### Films with (010) faces: band gap, surface energy and work function

This table collects calculated values for 7 films with (010) faces. The properties shown are band gap, surface energy and work function, and every value comes from r2SCAN calculations in VASP.

```
crystal        crystal structure    film  band gap (eV)  surface energy (J/m²)  work function (eV)
Hf4CN3(010)                 C2/m   6.4 Å           0.00                    3.3                3.41
RuSb2(010)                  Pnnm   6.7 Å           0.00                    1.1                4.85
Zr2Hf3N5(010)               Immm   6.8 Å           0.00                    1.6                2.07
NiPt3Si4(010)             P2_1/m   7.1 Å           0.00                    1.6                4.78
HfTiC(010)                  Cmmm  15.3 Å           0.00                    2.7                3.57
TaW(010)                    Cmme  11.5 Å           0.00                    3.0                4.93
AuSn4(010)                  Ccce   5.9 Å           0.00                    0.4                3.79
```

- Of all the crystals in the table, Hf4CN3(010) has the highest surface energy, at 3.3 J/m², and AuSn4(010) has the lowest surface energy, at 0.4 J/m².
- The surface energy and the work function show no clear connection in these results.
- Taking the mean surface energy over the 3 crystals that contain hafnium gives 2.5 J/m². For the remaining crystals, the mean is 1.5 J/m².